### Calculated outward shift of the neighbours and maximum shift of a host atom of zinc vacancies

This table summarises the outward shift of the neighbours and maximum shift of a host atom of 21 zinc vacancies. The values are not measured but were calculated with Stillinger-Weber in LAMMPS 22 Jul 2025.

```
crystal	crystal structure	defect	mean outward shift of neighbours (Å)	max. shift of a host atom (Å)
Zn4CdSeS4	R3m	Zn vacancy (site 1 of 4), cell of 29 atoms	0.07	0.11
Zn2TeSe	R3m	Zn vacancy (next to 3 Se and 1 Te), cell of 27 atoms	0.08	0.13
Zn4TeSe3	P-43m	Zn vacancy, cell of 31 atoms	0.00	0.13
Zn2Cd3SeS4	R3m	Zn vacancy (next to 3 S and 1 Se), cell of 29 atoms	0.12	0.17
Zn7TeSe2S4	R3m	Zn vacancy (site 4 of 7), cell of 41 atoms	-0.21	0.28
Zn4Cd4Te7S	Cm	Zn vacancy (site 2 of 4), cell of 31 atoms	0.03	0.31
ZnCdSeS	Pmc2_1	Zn vacancy, cell of 31 atoms	-0.08	0.31
Zn6SeS5	P3m1	Zn vacancy (site 6 of 6), cell of 35 atoms	-0.33	0.33
Zn3HgTe2Se2	Pmm2	Zn vacancy (site 3 of 3), cell of 31 atoms	-0.10	0.34
Zn3CdSe2S2	Cmm2	Zn vacancy (site 2 of 2), cell of 31 atoms	-0.20	0.34
ZnCd2S3	Imm2	Zn vacancy, cell of 29 atoms	-0.33	0.34
Zn2SeS	Cm	Zn vacancy (site 1 of 6), cell of 35 atoms	-0.21	0.34
ZnS	P6_3mc	Zn vacancy (site 1 of 2), −1.5% biaxial strain in the (0001) plane, cell of 31 atoms	-0.31	0.36
ZnHg3Se2S2	Pmm2	Zn vacancy, cell of 31 atoms	-0.06	0.36
Zn3Se2S	P6_3mc	Zn vacancy (next to 4 Se), cell of 35 atoms	-0.36	0.38
Zn4Te3Se	R3m	Zn vacancy (site 4 of 4), cell of 31 atoms	-0.38	0.41
Zn2Cd2Te3Se	Pmm2	Zn vacancy, cell of 31 atoms	-0.25	0.41
ZnCd3HgSe5	Cm	Zn vacancy, cell of 39 atoms	-0.40	0.43
Zn4Hg2SeS5	R3m	Zn vacancy (site 1 of 4), cell of 35 atoms	-0.44	0.61
ZnCd2HgS4	P3m1	Zn vacancy, cell of 31 atoms	-0.20	0.66
ZnHgSe2	R3m	Zn vacancy, cell of 27 atoms	-0.25	0.96
```

Crystals with a larger maximum shift of a host atom tend, on the whole, to have a smaller outward shift of the neighbours. The Zn vacancy in ZnCd2HgS4 departs from this trend. Its maximum shift of a host atom is larger than that of the Zn vacancy in Zn6SeS5 (0.66 Å against 0.33 Å), yet its outward shift of the neighbours is larger (-0.20 Å against -0.33 Å). The outward shift of the neighbours ranges from -0.44 Å for the Zn vacancy in Zn4Hg2SeS5 to 0.12 Å for the Zn vacancy in Zn2Cd3SeS4.